### The formation energy, mean nearest-neighbour distance and minimum direct gap of crystals that contain nitrogen

For 13 crystals that contain nitrogen, we collect here the formation energy, mean nearest-neighbour distance and minimum direct gap as calculated with rev-vdW-DF2 using VASP 6.6.1. Unlike the other columns, the mean atomic mass comes from the formula alone rather than from the calculations.

```
crystal,mean atomic mass (u),formation energy (eV/atom),mean nearest-neighbour distance (Å),minimum direct gap (eV)
AgSbNCl (R3m),69.77,0.0940,2.458,1.2
Ge2BrN (Pmn2_1),59.79,-0.1900,2.177,1.1
Ge2NCl (Pmn2_1),48.68,-0.2576,2.151,1.0
Ga2NCl (P-6m2),47.23,-0.3993,2.218,0.6
Ga2InBN4 (P3m1),40.14,-0.0646,1.820,0.9
InBN2 (Pmma),38.41,-0.0200,1.608,0.3
GaAlN2 (P3m1),31.18,-0.8266,1.912,2.2
AlIn2B3N6 (P-6),31.09,-0.4932,1.601,2.0
ScAlBN3 (P3m1),20.79,-0.9385,1.805,1.4
GaN5O14 (I-4),18.19,-0.4938,1.276,1.5
AlB5P3N3 (P-6m2),18.00,-0.0280,1.743,0.6
GaB7N8 (Imm2),16.09,-0.9416,1.483,1.8
AlB7N8 (Imm2),13.42,-1.0817,1.479,2.7
```

Broadly, crystals with a higher formation energy tend to have a smaller minimum direct gap. Still, there are departures from the trend, such as AgSbNCl and Ga2NCl. Here AgSbNCl has the higher formation energy, at 0.0940 eV/atom against -0.3993 eV/atom, while its minimum direct gap is larger, at 1.2 eV against 0.6 eV. We see a further exception when comparing AlIn2B3N6 with ScAlBN3. The formation energy is higher for AlIn2B3N6 than for ScAlBN3 (-0.4932 eV/atom and -0.9385 eV/atom), whereas the minimum direct gap of AlIn2B3N6, 2.0 eV, is larger than the 1.4 eV of ScAlBN3. Of the crystals in the table, 5 contain aluminium. Their mean formation energy is -0.6736 eV/atom, against -0.2841 eV/atom for the others. The highest formation energy in the table belongs to AgSbNCl (0.0940 eV/atom), and the lowest to AlB7N8 (-1.0817 eV/atom).